### Computed work function, density of states near the Fermi level, surface energy and mean nearest-neighbour distance for films that contain nickel

The following table summarizes the work function, density of states near the Fermi level, surface energy and mean nearest-neighbour distance of 12 films that contain nickel, as calculated with VASP at the PBE level.

```
crystal	crystal structure	film	work function (eV)	DOS within 0.2 eV of the Fermi level (states/eV per atom)	surface energy (J/m²)	mean nearest-neighbour distance (Å)
NiPtGe2(010)	P2_1/m	3.6 Å	4.879	0.47	0.888	2.450
FeNi(001)	P2/m	22.6 Å	4.852	0.87	1.974	2.488
TiNi4W(100)	C2/m	7.8 Å	4.826	1.15	2.480	2.532
Fe5Ni(010)	Cmmm	12.1 Å	4.725	1.05	2.447	2.445
FeNiPt(11-20)	P3m1	4.0 Å	4.702	1.13	1.966	2.443
Ni3Pd2PtSi3(010)	Amm2	5.3 Å	4.625	0.35	1.639	2.339
VNiPt(010)	Imm2	7.3 Å	4.546	1.32	2.683	2.509
TiAlCoNi(110)	P4mm	4.2 Å	4.437	0.73	1.592	2.419
AlNiPdBi(100)	Pmn2_1	4.2 Å	4.289	0.53	0.968	2.465
ScNiSi(010)	Pnma	6.0 Å	4.176	0.65	1.875	2.466
HfNi(001)	Cmcm	4.1 Å	4.049	1.02	1.903	2.494
ZrHfNiP(010)	P2_1/m	5.4 Å	3.559	1.18	2.049	2.456
```

- A higher surface energy is generally accompanied by a higher density of states near the Fermi level, although the trend is not strict.
- Contrary to this tendency, Ni3Pd2PtSi3(010) has a higher surface energy than AlNiPdBi(100) (1.639 J/m² against 0.968 J/m²), while its density of states near the Fermi level is lower (0.35 states/eV per atom against 0.53 states/eV per atom).
- Of all entries, VNiPt(010) shows the highest density of states near the Fermi level (1.32 states/eV per atom) and Ni3Pd2PtSi3(010) the lowest (0.35 states/eV per atom).